# Computed Fermi velocity and formation energy across crystals that contain platinum

This table holds calculated Fermi velocity and formation energy for 13 crystals that contain platinum. The method was PBE, and the program was CP2K.

| crystal | structure | mean Fermi velocity (×10⁵ m/s) | formation energy (eV/atom) |
|---|---|---|---|
| Zr2NiPt | P4/mmm | 3.90 | -0.6386 |
| FePt2 | P-3m1 | 5.15 | -0.1955 |
| ZnNiCuPt | Pmm2 | 3.99 | -0.1924 |
| FePt | R-3m | 4.34 | -0.1642 |
| PtAs2 | CdI2 type | 9.99 | -0.1639 |
| PtSi | rock salt | 9.17 | -0.2864 |
| Mg2Pt | antifluorite | 9.93 | -0.5620 |
| Fe2NiPt | I4/mmm | 4.47 | -0.2014 |
| CoPt | R-3m | 3.94 | -0.0526 |
| CoNi2Pt | C2/m | 2.62 | -0.0494 |
| AgPt | CsCl type | 3.57 | 0.1914 |
| AlCu2Pt | P2/m | 6.56 | -0.4244 |
| VPtSi | half-Heusler | 1.57 | -0.4785 |

The formation energy spans from -0.6386 eV/atom for Zr2NiPt to 0.1914 eV/atom for AgPt. Sorting by formation energy does not sort the Fermi velocity in any clear way. FePt and PtAs2 nearly match in formation energy (-0.1642 eV/atom, -0.1639 eV/atom). In Fermi velocity they are well apart (4.34 ×10⁵ m/s, 9.99 ×10⁵ m/s).